The table lists 6 crystals of space group Fm-3m together with their lattice parameter a and Fermi velocity, as calculated with SOGGA in VASP 6.6.1.

```
crystal	a (Å)	mean Fermi velocity (×10⁵ m/s)
Nb3W	6.45	6.108
Ta3W	6.48	6.454
V3W	6.01	4.476
TaNb3	6.53	5.416
Nb3Mo	6.44	5.953
Nb3Ru	6.36	5.399
```

Of the crystals in the table, TaNb3 has the largest lattice parameter a, at 6.53 Å, and V3W the smallest, at 6.01 Å. Where the Fermi velocity is higher, the lattice parameter a is usually larger too.

Nb3W and TaNb3 go against this. The Fermi velocity of Nb3W is higher (6.108 ×10⁵ m/s versus 5.416 ×10⁵ m/s), but its lattice parameter a, 6.45 Å, is smaller than the 6.53 Å of TaNb3. For V3W 6.01 Å, Nb3W 6.45 Å, Ta3W 6.48 Å, with one element swapped for the next one down the group, the lattice parameter a increases step by step.